**Elastic constant C33, density and bulk modulus of crystals of three elements**

The table below contains 10 crystals of three elements. For each of them it gives the elastic constant C33, density and bulk modulus, which were calculated with PET-OMat-S using UPET.

| crystal | C33 (GPa) | density (g/cm³) | bulk modulus (GPa) |
|---|---|---|---|
| MgSiO3 (R3c) | 347.82 | 3.861 | 214 |
| ZnBe6Ni (R-3m) | 297.43 | 4.133 | 130 |
| TiAl2Pd3 (P-3m1) | 236.90 | 7.741 | 148 |
| TiNiSi4 (R-3m) | 235.86 | 4.082 | 121 |
| AgAu4Pd (P-6m2) | 234.80 | 15.623 | 127 |
| Co2SbP (P-6m2) | 217.13 | 7.740 | 152 |
| Fe2Co3Pd3 (P-4m2) | 191.21 | 9.739 | 131 |
| LiTiS2 (R-3m) | 118.20 | 3.074 | 63 |
| YGaPt (P-62m) | 111.60 | 9.852 | 104 |
| SnPbSe2 (R-3m) | 63.68 | 6.951 | 46 |

Of all crystals in the table, MgSiO3 has the highest elastic constant C33 (347.82 GPa) and SnPbSe2 the lowest (63.68 GPa). Crystals with a higher elastic constant C33 mostly have a higher bulk modulus as well, though not in every case.

ZnBe6Ni and Co2SbP go against this tendency. The elastic constant C33 of ZnBe6Ni (297.43 GPa) is higher than that of Co2SbP (217.13 GPa), yet its bulk modulus (130 GPa) is lower than the bulk modulus of Co2SbP (152 GPa). Likewise, TiNiSi4 has a higher elastic constant C33 than Fe2Co3Pd3 (235.86 GPa and 191.21 GPa), yet the bulk modulus of TiNiSi4 (121 GPa) is lower than the bulk modulus of Fe2Co3Pd3 (131 GPa).